We compute the density and volume per atom of 9 crystals of three elements with SCAN+rVV10, using VASP 6.6.1, and collect the results in the table below. The mean atomic mass column reflects the composition only and is not a result of the calculations.

| crystal | structure | density (g/cm³) | mean atomic mass (u) | volume per atom (Å³) |
|---|---|---|---|---|
| HfTeSe | C2/m | 7.58 | 128.4 | 28.1 |
| AgPd2Sn | P4/mmm | 11.02 | 109.9 | 16.6 |
| Cd2TeSe | I-42d | 5.73 | 107.8 | 31.3 |
| CdSnSe2 | P4/mmm | 6.54 | 97.3 | 24.7 |
| PdSnS | Pca2_1 | 7.41 | 85.7 | 19.2 |
| Mg2ZnTe3 | P-3m1 | 5.48 | 82.8 | 25.1 |
| TaAgO3 | cubic perovskite | 9.10 | 67.4 | 12.3 |
| TiMoSi4 | P4/mmm | 5.20 | 42.7 | 13.6 |
| SmB5C | P4mm | 5.38 | 30.9 | 9.5 |

The volume per atom and the mean atomic mass follow a common trend: where the volume per atom is larger, the mean atomic mass is usually higher too. The trend does not hold for Mg2ZnTe3 and AgPd2Sn. Although the volume per atom of Mg2ZnTe3 is larger (25.1 Å³ against 16.6 Å³), its mean atomic mass is lower (82.8 u against 109.9 u). For the 3 entries that contain tellurium, the average volume per atom comes to 28.2 Å³, while the remaining entries average 16.0 Å³.